## Calculated maximum shift of a host atom, defect formation energy and outward shift of the neighbours of point defects in crystals that contain boron

Below are the maximum shift of a host atom, defect formation energy and outward shift of the neighbours of 10 point defects in crystals that contain boron, all calculated in VASP 6.6.1 at the PBEsol level.

| crystal | crystal structure | defect | max. shift of a host atom (Å) | defect formation energy (eV) | mean outward shift of neighbours (Å) |
|---|---|---|---|---|---|
| YRu3B2 | P6/mmm | B vacancy, cell of 35 atoms | 0.12 | 2.4 | 0.02 |
| GaBO3 | R-3c | Ga vacancy, cell of 39 atoms | 0.14 | 10.2 | 0.13 |
| CsBC7 | Amm2 | B vacancy, cell of 35 atoms | 0.16 | 6.8 | -0.03 |
| ScRuB | P-62m | Sc vacancy, cell of 26 atoms | 0.23 | 5.0 | -0.09 |
| GaB4P5 | Cm | P-on-B antisite (site 4 of 4), cell of 30 atoms | 0.25 | 2.8 | 0.23 |
| GaBAsP | R3m | Ga-on-As antisite, cell of 28 atoms | 0.30 | 0.9 | -0.05 |
| B6As | R-3m | As-on-B antisite (next to 6 B), cell of 56 atoms | 0.32 | 4.3 | 0.16 |
| AlGaB2P4 | P3m1 | Ga-on-B antisite (site 2 of 2), cell of 32 atoms | 0.37 | -0.5 | 0.22 |
| Al3GaB2N6 | Cm | B vacancy (site 2 of 2), cell of 35 atoms | 0.51 | 7.0 | 0.36 |
| LiBO2 | P2_1/c | O vacancy (3-fold site), cell of 31 atoms | 0.65 | 6.1 | -0.30 |

Of all entries, the B vacancy in Al3GaB2N6 has the largest outward shift of the neighbours, at 0.36 Å, while the O vacancy in LiBO2 has the smallest, at -0.30 Å. The maximum shift of a host atom does not follow the outward shift of the neighbours in any clear way here. Mean outward shift of the neighbours: 0.18 Å for the 5 crystals that contain gallium, -0.05 Å for the rest.

The defects are neutral, and their energies are for atoms exchanged with the pure elements.